Listed here are the density of states near the Fermi level and work function of 10 films with (110) faces. All values were obtained from LDA calculations run in VASP. Geometries were taken from a previous relaxation with PBEsol.

```
crystal          crystal structure                     film  DOS within 0.2 eV of the Fermi level (states/eV per atom)  work function (eV)
CoSi2(110)                fluorite                    9.4 Å                                                        0.6               5.126
Ta(110)                          –  14 Å, Ta at the surface                                                        1.3               4.988
Al2RhRu(110)                P4/mmm                    8.4 Å                                                        0.7               4.981
AlFe(110)                CsCl type                   10.3 Å                                                        1.1               4.803
In5TlTe3(110)                    –  12 Å, Tl at the surface                                                        0.4               4.362
Zr2Hf2ZnAg(110)                  –   9 Å, Ag at the surface                                                        1.1               4.296
Ti2CN(110)                  P4/mmm                   10.6 Å                                                        0.3               3.808
NaInPtPb(110)                F-43m                    7.3 Å                                                        0.5               3.366
ZrNbCN(110)                 P4/mmm                    9.0 Å                                                        0.4               3.354
LuH2(110)                 fluorite                    8.8 Å                                                        0.2               2.271
```

Work function and density of states near the Fermi level follow each other loosely: the crystals with a larger work function are mostly those with a higher density of states near the Fermi level. Exceptions exist, such as CoSi2(110) compared with AlFe(110). The work function of CoSi2(110) (5.126 eV) is larger than that of AlFe(110) (4.803 eV), but its density of states near the Fermi level (0.6 states/eV per atom) is lower than 1.1 states/eV per atom. In terms of density of states near the Fermi level, Ta(110) comes out on top with 1.3 states/eV per atom, and LuH2(110) at the bottom with 0.2 states/eV per atom. Similar work function does not mean similar density of states near the Fermi level here: Ta(110) and Al2RhRu(110) are at 4.988 eV and 4.981 eV in work function, but at 1.3 states/eV per atom and 0.7 states/eV per atom in density of states near the Fermi level.